For 15 films that contain tungsten, the density of states near the Fermi level and work function were calculated at the LDA level in Quantum ESPRESSO. The results are tabulated below.

\begin{tabular}{lrrrr}
\hline
crystal & crystal structure & film & DOS within 0.2 eV of the Fermi level (states/eV per atom) & work function (eV) \\
\hline
WP(100) & Pnma & 8.5 Å & 0.54 & 5.159 \\
W3Mo(010) & Cmmm & 8.9 Å & 0.71 & 5.021 \\
NbWO4(100) & Cmmm & 10.4 Å & 0.48 & 4.773 \\
WAs(110) & I4\_1md & 7.1 Å & 0.61 & 4.744 \\
WMo2C3(11-20) & P-6m2 & 5.8 Å & 0.57 & 4.699 \\
NbWB2(010) & Amm2 & 8.0 Å & 0.63 & 4.689 \\
TiWC2(10-10) & R-3m & 5.2 Å & 0.47 & 4.643 \\
MnW3(0001) & R-3m & 3.6 Å & 1.06 & 4.603 \\
RuWN2(11-20) & P3m1 & 5.6 Å & 0.67 & 4.597 \\
W2Mo(10-10) & P-3m1 & 3.8 Å & 1.03 & 4.544 \\
TiWCN(11-20) & P3m1 & 8.6 Å & 0.67 & 4.452 \\
WMo(100) & Cmmm & 9.4 Å & 0.99 & 4.367 \\
TaWMo(100) & Fmm2 & 4.7 Å & 1.40 & 4.309 \\
TaNb2W3(100) & – & 10 Å, Ta at the surface & 1.20 & 4.269 \\
Nb2NiW3(100) & – & 10 Å, Ni at the surface & 1.04 & 4.164 \\
\hline
\end{tabular}

In most cases, the crystals with the larger work function showed the lower density of states near the Fermi level. Against the tendency, W3Mo(010) shows a larger work function than TiWC2(10-10) (5.021 eV vs. 4.643 eV), while its density of states near the Fermi level is higher (0.71 states/eV per atom vs. 0.47 states/eV per atom).